Transverse speed of sound, shear modulus, formation energy and density of crystals of three elements

For each of 12 crystals of three elements, the workflow calculated the transverse speed of sound, shear modulus, formation energy and density with MACE-MPA-0, using MACE. The results are collected in the following table.

| crystal | structure | transverse speed of sound (km/s) | shear modulus (GPa) | formation energy (eV/atom) | density (g/cm³) |
|---|---|---|---|---|---|
| SiSn2Pb | R3m | 1.369 | 11.2 | 0.21 | 6.0 |
| In5As4N | R3m | 1.887 | 19.6 | -0.06 | 5.5 |
| CaZn3Cu2 | Cmmm | 2.381 | 33.9 | -0.22 | 6.0 |
| MnPtSn | P4_2/mmc | 1.802 | 32.3 | -0.29 | 9.9 |
| Ti3Al8Mo | Amm2 | 4.114 | 68.5 | -0.37 | 4.0 |
| Ti2AlGa | Cmmm | 3.767 | 71.5 | -0.45 | 5.0 |
| Au2GeO2 | C2/c | 1.303 | 17.1 | -0.50 | 10.1 |
| MgSnTe2 | P4/mmm | 1.935 | 20.6 | -0.54 | 5.5 |
| BaMg2Bi2 | P-3m1 | 1.854 | 19.9 | -0.61 | 5.8 |
| BaAl2P2 | P6_3/mmc | 3.427 | 40.7 | -0.66 | 3.5 |
| Nb3V2N5 | Cm | 4.236 | 131.8 | -0.95 | 7.3 |
| YAl3N4 | Cmmm | 5.444 | 137.1 | -1.18 | 4.6 |

- Across the table, crystals with a higher shear modulus mostly have a higher transverse speed of sound as well, although the link is not strict.
- Not every pair fits the tendency. The shear modulus of MnPtSn (32.3 GPa) is higher than that of In5As4N (19.6 GPa), but the transverse speed of sound of MnPtSn, 1.802 km/s, is lower than the 1.887 km/s found for In5As4N.
- Looking at the transverse speed of sound column, YAl3N4 stands at the top with 5.444 km/s, whereas Au2GeO2, at 1.303 km/s, has the lowest transverse speed of sound of the table.